# Scandium vacancies: density of states near the Fermi level and defect formation energy

Using VASP with r2SCAN, we calculated the density of states near the Fermi level and defect formation energy of 12 scandium vacancies. Here are the numbers.

```
crystal    crystal structure                                       defect  DOS within 0.4 eV of the Fermi level (states/eV per atom)  defect formation energy (eV)
ScC                rock salt                 Sc vacancy, cell of 53 atoms                                                      0.674                           8.1
YSc3B8                P6/mmm                 Sc vacancy, cell of 23 atoms                                                      0.233                           5.2
LaScPd6               P4/mmm                 Sc vacancy, cell of 31 atoms                                                      0.634                           5.1
Sc2BC2                I4/mmm                 Sc vacancy, cell of 24 atoms                                                      0.323                           4.9
Sc4Ir7Si6              Im-3m                 Sc vacancy, cell of 33 atoms                                                      0.448                           4.5
Sc3GeN2             P6_3/mmc   Sc vacancy (3-fold site), cell of 35 atoms                                                      0.201                           3.9
ThSc3As4               Pm-3m                 Sc vacancy, cell of 31 atoms                                                      0.173                           3.9
ScAgSn                 P-62m                 Sc vacancy, cell of 26 atoms                                                      0.372                           2.6
Sc8Se                  P-62m  Sc vacancy (13-fold site), cell of 26 atoms                                                      1.137                           1.8
Sc5N4                   R-3m   Sc vacancy (site 3 of 3), cell of 35 atoms                                                      0.172                           1.6
Sc6In2O                Fm-3m                 Sc vacancy, cell of 35 atoms                                                      0.975                           1.1
ScCd3               P6_3/mmc                 Sc vacancy, cell of 23 atoms                                                      0.557                           0.5
```

Of all the crystals listed, the Sc vacancy in Sc8Se has the highest density of states near the Fermi level at 1.137 states/eV per atom, while the Sc vacancy in Sc5N4 has the lowest at 0.172 states/eV per atom. Comparing the density of states near the Fermi level with the defect formation energy across the table shows no clear pattern.

All defects here are neutral. Their energies assume atoms are exchanged with the pure elements.